### A table of computed change in volume per atom, substitution energy, density of states near the Fermi level and distance to the site's neighbours for titanium-doped crystals

We calculated the change in volume per atom, substitution energy, density of states near the Fermi level and distance to the site's neighbours of 11 titanium-doped crystals with PBE. The runs were done in GPAW. The table below collects the results.

| crystal | crystal structure | defect | change in volume (%) | substitution energy (eV) | DOS within 0.4 eV of the Fermi level (states/eV per atom) | mean distance to neighbours (Å) |
|---|---|---|---|---|---|---|
| HfW2 | cubic Laves | Ti-doped, cell of 24 atoms | -0.676 | 0.645 | 0.465 | 3.1759 |
| Hf4C3N | Pm-3m | Ti-doped, cell of 32 atoms | -1.129 | 0.430 | 0.198 | 2.2691 |
| HfTa2C3 | P-3m1 | Ti-doped, cell of 24 atoms | -1.450 | 0.296 | 0.301 | 2.2548 |
| Hf2Cu | I4/mmm | Ti-doped, cell of 27 atoms | -0.955 | 0.195 | 0.612 | 2.9916 |
| NbCo2 | cubic Laves | Ti-doped, cell of 24 atoms | -0.378 | -0.413 | 1.569 | 2.8093 |
| MoGe2 | I4/mmm | Ti-doped, cell of 27 atoms | 0.572 | -0.497 | 0.329 | 2.7454 |
| NbC | I4/mmm | Ti-doped, +0.75% biaxial strain in the (001) plane, cell of 32 atoms | -0.311 | -0.567 | 0.374 | 2.2228 |
| HfTaNbC3 | P3m1 | Ti-doped, cell of 24 atoms | -0.650 | -0.629 | 0.281 | 2.2339 |
| TaNb2C3 | P-3m1 | Ti-doped, cell of 24 atoms | -0.708 | -0.717 | 0.351 | 2.2165 |
| VB2 | P6/mmm | Ti-doped, cell of 24 atoms | 1.015 | -0.921 | 0.404 | 2.3220 |
| ScVSi2S2 | P4mm | Ti-doped, cell of 24 atoms | 0.969 | -1.429 | 0.412 | 2.6380 |

Ti-doped HfW2 has the largest distance to the site's neighbours in the table, at 3.1759 Å. Ti-doped TaNb2C3 has the smallest, at 2.2165 Å. We observe a positive trend between the density of states near the Fermi level and the distance to the site's neighbours. Exceptions may occur. Ti-doped TaNb2C3 and Ti-doped Hf4C3N run against this trend. Ti-doped TaNb2C3 has the higher density of states near the Fermi level (0.351 states/eV per atom against 0.198 states/eV per atom). Yet its distance to the site's neighbours is smaller (2.2165 Å against 2.2691 Å). All defects are neutral, and their energies are given for exchange of atoms with the pure elements.